We calculated the density and mean nearest-neighbour distance of 6 crystals that contain antimony with PBEsol, using VASP 6.6.1. The results are collected in the table. The mean atomic mass column needs no calculation, since it follows from the formula alone.

| crystal | structure | mean atomic mass (u) | density (g/cm³) | mean nearest-neighbour distance (Å) |
|---|---|---|---|---|
| Al2Ga2In2Sb5As | Pm | 92.23 | 5.2 | 2.6263 |
| BiSb | CsCl type | 165.37 | 9.8 | 3.3176 |
| In4SbP3 | Cm | 84.25 | 5.1 | 2.5729 |
| ScGeSbTe4 | I-4m2 | 107.11 | 6.0 | 2.9248 |
| In2SbAs | P1 | 106.58 | 5.6 | 2.6827 |
| Al8Sb3As4N | P3m1 | 55.93 | 4.0 | 2.4110 |

Sorted by density, the crystals stand in exactly the same order as sorted by mean nearest-neighbour distance, with no exception. Of the crystals in the table, BiSb has the highest density (9.8 g/cm³) and Al8Sb3As4N the lowest (4.0 g/cm³).